### Minimum direct gaps of crystals of two elements

Calculations with LDA, run in ABINIT 10.8.3, supplied the minimum direct gaps of the 16 crystals of two elements collected in the table below. Before these calculations, the crystal structures had been relaxed with a different method, r2SCAN+D3(BJ). Unlike the other columns, the mean atomic mass needs no calculation of this kind, since it comes straight from the formula.

| crystal | structure | mean atomic mass (u) | minimum direct gap (eV) |
|---|---|---|---|
| GaTe | R3m | 99 | 0.474 |
| Te2C | Cmce | 89 | 0.820 |
| NiO2 | CdI2 type | 30 | 0.918 |
| SnS2 | P6_3mc | 61 | 1.360 |
| ZrS2 | CdI2 type | 52 | 1.382 |
| WS2 | P6_3/mmc | 83 | 1.744 |
| HgI | I4/mmm | 164 | 1.792 |
| PtO2 | CdI2 type | 76 | 1.848 |
| SnO | Pmn2_1 | 67 | 2.033 |
| HgF | I4/mmm | 110 | 2.341 |
| HgBr | I4/mmm | 140 | 2.433 |
| HgCl | I4/mmm | 118 | 2.903 |
| CdCl2 | R-3m | 61 | 3.356 |
| HfCl4 | P2/c | 64 | 3.824 |
| HBr | Cmc2_1 | 40 | 4.242 |
| CO2 | Cmce | 15 | 6.929 |

GaTe has the smallest minimum direct gap in the table (0.474 eV), and CO2 the largest (6.929 eV). In this set of crystals, the mean atomic mass does not appear to depend in any clear way on the minimum direct gap. In the series HgF 2.341 eV, HgCl 2.903 eV, HgBr 2.433 eV, HgI 1.792 eV, one element moves down its group, but the minimum direct gap does not follow a single direction.